For 9 films that contain ruthenium, net spin moment per atom and surface energy were computed at the PBEsol level using GPAW and are summarized in the table.

```
crystal         crystal structure    film  net moment per atom (μB)  surface energy (J/m²)
CeRuPO(100)                P4/nmm   6.0 Å                      0.10                   1.78
Co3Ni2Ru(110)                Pmmm   8.1 Å                      1.05                   2.46
FeRu(001)                   Fd-3m   7.3 Å                      0.97                   3.03
Mn2RuSi(110)                F-43m   4.0 Å                      1.48                   2.84
AlCoRu(001)                  Cmcm   4.2 Å                      0.75                   2.07
CoRuSi2(001)                 P2_1   9.2 Å                      0.00                   2.08
LaMnRuSi2(100)              I-4m2   8.1 Å                      0.53                   2.00
Al2CoRu(110)               P4/mmm   6.2 Å                      0.16                   2.48
Co2Ru(001)                   C2/m  11.4 Å                      1.13                   3.76
```

- The data show a general trend of surface energy rising with net spin moment per atom.
- AlCoRu(001) deviates from this trend: its net spin moment per atom (0.75 μB) exceeds that of Al2CoRu(110) (0.16 μB), yet its surface energy (2.07 J/m²) is lower than that of Al2CoRu(110) (2.48 J/m²).
- The net spin moment per atom ranges from 0.00 μB for CoRuSi2(001) to 1.48 μB for Mn2RuSi(110).